The table below lists the volume per atom and formation energy of 11 crystals that contain silicon, all calculated with SevenNet-0 in SevenNet.

| crystal | structure | volume per atom (Å³) | formation energy (eV/atom) |
|---|---|---|---|
| YSi | rock salt | 24.795 | -0.428 |
| CoNiSi4 | R-3m | 13.107 | -0.439 |
| SiSn | rock salt | 22.571 | 0.318 |
| Hf3SiO8 | Cmmm | 11.495 | -3.249 |
| SiGeO4 | Cmmm | 8.865 | -2.129 |
| Ni2Pt4IrRuSi8 | Cm | 14.270 | -0.653 |
| ZrHfIn2Si2 | P-3m1 | 19.479 | -0.111 |
| PdPtSiGe | Pm | 15.998 | -0.558 |
| Si3Ge | P2_1/m | 21.285 | -0.001 |
| NbSi7C8 | P3m1 | 10.927 | -0.227 |
| SrCa6Si | P4/mmm | 36.497 | -0.045 |

A higher formation energy tends to go with a larger volume per atom in this table. The comparison of NbSi7C8 with Ni2Pt4IrRuSi8 goes against the trend. With -0.227 eV/atom to -0.653 eV/atom, NbSi7C8 has the higher formation energy, but with 10.927 Å³ to 14.270 Å³, its volume per atom is the smaller of the two. The same thing happens with SiSn and SrCa6Si, whose formation energies are 0.318 eV/atom and -0.045 eV/atom respectively. Despite the higher formation energy, SiSn ends up with a volume per atom of 22.571 Å³, which is smaller than the 36.497 Å³ of SrCa6Si. SiSn has the highest formation energy in the table, 0.318 eV/atom, and Hf3SiO8 the lowest formation energy, -3.249 eV/atom.